The table lists defect formation energy and maximum shift of a host atom for 10 hydrogen interstitials in crystals that contain oxygen. All values were calculated with PBE in VASP 6.6.1.

```
crystal	crystal structure	defect	defect formation energy (eV)	max. shift of a host atom (Å)
MgZnAl4O8	F-43m	H interstitial, cell of 29 atoms	3.07	0.05
Li2TaNbO6	R3	H interstitial, cell of 41 atoms	1.16	0.28
HfSi2SnO8	Cmm2	H interstitial, cell of 25 atoms	1.57	0.26
Li6ZnO4	P4_2/nmc	H interstitial, cell of 45 atoms	2.31	0.36
Ba2ScTaO6	P4/mmm	H interstitial, cell of 31 atoms	3.09	0.09
RbLuO2	R-3m	H interstitial, cell of 29 atoms	2.38	0.19
ZrHf3O8	I-42m	H interstitial, cell of 25 atoms	2.88	0.51
VO2	P4_2/mnm	H interstitial, cell of 25 atoms	-0.31	0.21
CuScO2	R-3m	H interstitial, cell of 29 atoms	0.93	0.15
Mg3Zn5O8	Pm	H interstitial, cell of 33 atoms	1.56	0.44
```

In this table, the defect formation energy and the maximum shift of a host atom show no clear relation. Of all crystals in the table, the H interstitial in ZrHf3O8 has the largest maximum shift of a host atom, with 0.51 Å. The H interstitial in MgZnAl4O8 has the smallest, with 0.05 Å. Defect energies are given for atoms exchanged with the pure elements. The defects carry no charge.